Each row gives mean nearest-neighbour distance and minimum direct gap for one of 17 crystals of three elements. The numbers were calculated with r2SCAN+rVV10, using the unnamed code.

```
crystal               mean nearest-neighbour distance (Å)  minimum direct gap (eV)
H8C16S3 (P2_12_12_1)                                1.245                     3.04
Si3CO8 (P3m1)                                       1.494                     5.70
AlB2N3 (R32)                                        1.526                     2.68
AsPO4 (Pnma)                                        1.579                     5.53
NbVO5 (Cm)                                          1.761                     2.32
Li2Nb4O11 (C2/m)                                    1.836                     3.14
Ga6AsN5 (R32)                                       1.895                     0.41
Si3PbC4 (P3m1)                                      1.911                     1.27
GeSn3O8 (C2/m)                                      1.956                     1.82
MgZnO2 (Pmn2_1)                                     1.962                     2.18
AlIn2N3 (P3m1)                                      2.013                     0.55
FeAsS (P2_1/c)                                      2.235                     1.02
Ca3HgO4 (P4/mmm)                                    2.362                     1.42
W3Te5S (Cm)                                         2.582                     1.14
Sn3TeSe5 (R3)                                       2.733                     0.78
Cd4HgTe5 (I-4)                                      2.821                     0.83
In2ICl (Amm2)                                       2.962                     1.48
```

In this table, the minimum direct gap tends to drop as the mean nearest-neighbour distance rises. Compare In2ICl (mean nearest-neighbour distance 2.962 Å, minimum direct gap 1.48 eV) with Ga6AsN5 (mean nearest-neighbour distance 1.895 Å, minimum direct gap 0.41 eV). Here the crystal with the larger mean nearest-neighbour distance has the larger minimum direct gap. Averaged over the 7 crystals that contain oxygen, the minimum direct gap is 3.16 eV. For the rest it is 1.32 eV.